Below you will find 19 iron-doped crystals. Their distance to the site's neighbours, change in volume per atom, maximum atomic spin moment and density of states near the Fermi level were computed with r2SCAN in the unnamed code.

| crystal | crystal structure | defect | mean distance to neighbours (Å) | change in volume (%) | max. spin moment of an atom (μB) | DOS within 0.4 eV of the Fermi level (states/eV per atom) |
|---|---|---|---|---|---|---|
| Mn3Al10 | P6_3/mmc | Fe-doped, cell of 26 atoms | 2.61 | -0.38 | 2.2 | 0.372 |
| CoNiB | Ima2 | Fe-doped, cell of 24 atoms | 2.46 | 0.65 | 2.7 | 0.656 |
| In2Ni3Se2 | R-3m | Fe-doped, cell of 28 atoms | 2.33 | 1.07 | 2.8 | 0.427 |
| Ru | hcp | Fe-doped, cell of 36 atoms | 2.67 | -0.25 | 2.9 | 0.771 |
| Ti2GaN | P6_3/mmc | Fe-doped, cell of 32 atoms | 2.87 | -0.29 | 2.9 | 0.422 |
| Co | fcc | Fe-doped, cell of 27 atoms | 2.50 | 0.35 | 2.9 | 0.722 |
| AlNi3 | Cu3Au type | Fe-doped, cell of 32 atoms | 2.51 | 0.61 | 3.0 | 0.573 |
| NiCu3 | Fm-3m | Fe-doped, cell of 32 atoms | 2.46 | 0.69 | 3.0 | 0.493 |
| NbN | WC type | Fe-doped, cell of 36 atoms | 2.27 | -0.79 | 3.0 | 0.141 |
| Ti | hcp | Fe-doped, cell of 36 atoms | 2.86 | -0.84 | 3.1 | 1.138 |
| TaAl3 | I4/mmm | Fe-doped, cell of 36 atoms | 2.80 | -0.11 | 3.1 | 0.232 |
| Cu3Sn | P6_3/mmc | Fe-doped, cell of 24 atoms | 2.63 | -2.73 | 3.2 | 0.308 |
| Cu3Pt | Cu3Au type | Fe-doped, cell of 32 atoms | 2.57 | -0.60 | 3.3 | 0.439 |
| Ni3Pt | Cu3Au type | Fe-doped, cell of 32 atoms | 2.57 | 0.32 | 3.3 | 1.067 |
| Rh | fcc | Fe-doped, cell of 27 atoms | 2.67 | -0.26 | 3.4 | 1.305 |
| MnCo2Sn | Heusler | Fe-doped, cell of 32 atoms | 2.65 | 1.22 | 3.5 | 0.510 |
| MnNi3 | Cu3Au type | Fe-doped, cell of 32 atoms | 2.53 | 0.74 | 3.6 | 0.628 |
| Mn2CoNi9 | P4/mmm | Fe-doped, cell of 48 atoms | 2.49 | -0.16 | 3.7 | 0.712 |
| VO2 | Pnma | Fe-doped, cell of 24 atoms | 1.98 | 0.98 | 3.9 | 0.462 |

Sorting by density of states near the Fermi level does not bring any clear order into maximum atomic spin moment for this set. Compare Fe-doped Co and Fe-doped Mn2CoNi9. Their density of states near the Fermi level is close (0.722 states/eV per atom versus 0.712 states/eV per atom), while their maximum atomic spin moment is not (2.9 μB versus 3.7 μB).